**Table of shear modulus, elastic constant C13 and elastic constant C11 for crystals of four elements**

The following table gathers 13 crystals of four elements, together with their shear modulus, elastic constant C13 and elastic constant C11 as calculated at the PBEsol level in the unnamed plane-wave code.

```
crystal             shear modulus (GPa)  C13 (GPa)  C11 (GPa)
ZrNb2MoN4 (P-6m2)                 168.9        188     572.41
Al3NiPtIr (P4mm)                   75.1        187     287.50
TiCo6AgC2 (P4/mmm)                105.6        155     459.85
TaNbSi2C4 (P3m1)                   81.2        136     365.44
LaTaSi2O8 (I-4m2)                  71.5        128     356.28
Zr2Ta2CN (P3m1)                    65.2        111     377.58
TiSi8SnC10 (R3m)                  113.1         76     410.38
BaCaHf2O6 (P4/mmm)                 90.3         75     353.71
Mg2Zn2SeS3 (P3m1)                  23.1         41      97.89
AlGaInP3 (P6_3mc)                  40.9         39     136.12
Zn5HgTe5Se (P3m1)                  18.2         30      76.48
Ca6SiGeO2 (P4/mmm)                 53.8         28     136.97
NaGaSnS4 (I-4)                      9.9         17      42.37
```

The elastic constant C11 ranges from 42.37 GPa for NaGaSnS4 up to 572.41 GPa for ZrNb2MoN4. Crystals with a higher elastic constant C11 tend to have a higher shear modulus as well. Contrary to this tendency, Zr2Ta2CN has a higher elastic constant C11 than BaCaHf2O6 (377.58 GPa against 353.71 GPa), while its shear modulus is lower (65.2 GPa against 90.3 GPa). If we split the table into the 4 crystals that contain carbon and the remaining ones, the mean elastic constant C11 is 403.31 GPa for the first group and 228.86 GPa for the second. These results do not establish that every crystal listed can be made, and some of them exist only on paper.